Crystals of space group Cm that contain oxygen, calculated mean nearest-neighbour distance and density

This page collects calculated mean nearest-neighbour distance and density for 10 crystals of space group Cm that contain oxygen. The calculations used PBE in SIESTA 5.4.2. Mean atomic masses were not calculated. They were taken from the formulas.

```
crystal         mean nearest-neighbour distance (Å)  mean atomic mass (u)  density (g/cm³)
Na2BrClO6                                      1.79                    26            2.646
K2BrClO6                                       1.87                    29            2.786
MgSiO3                                         1.76                    20            3.124
Rb2BrClO6                                      1.91                    38            3.448
Cs2BrClO6                                      1.95                    48            3.915
AlGaO3                                         1.85                    29            4.640
TaVAl2O8                                       1.82                    34            4.932
HfTiNbVO8                                      1.98                    42            5.406
ZnCdO2                                         2.06                    52            5.970
Ba2Zr3HfSn2O12                                 2.18                    58            6.403
```

A larger mean nearest-neighbour distance mostly goes with a higher mean atomic mass here. K2BrClO6 breaks the pattern when set beside TaVAl2O8. Its mean nearest-neighbour distance is larger (1.87 Å against 1.82 Å). Its mean atomic mass, however, is lower (29 u against 34 u). The largest mean nearest-neighbour distance in the table belongs to Ba2Zr3HfSn2O12, at 2.18 Å. The smallest belongs to MgSiO3, at 1.76 Å. One element moves down its group in Na2BrClO6 1.79 Å, K2BrClO6 1.87 Å, Rb2BrClO6 1.91 Å, Cs2BrClO6 1.95 Å. Each step raises the mean nearest-neighbour distance.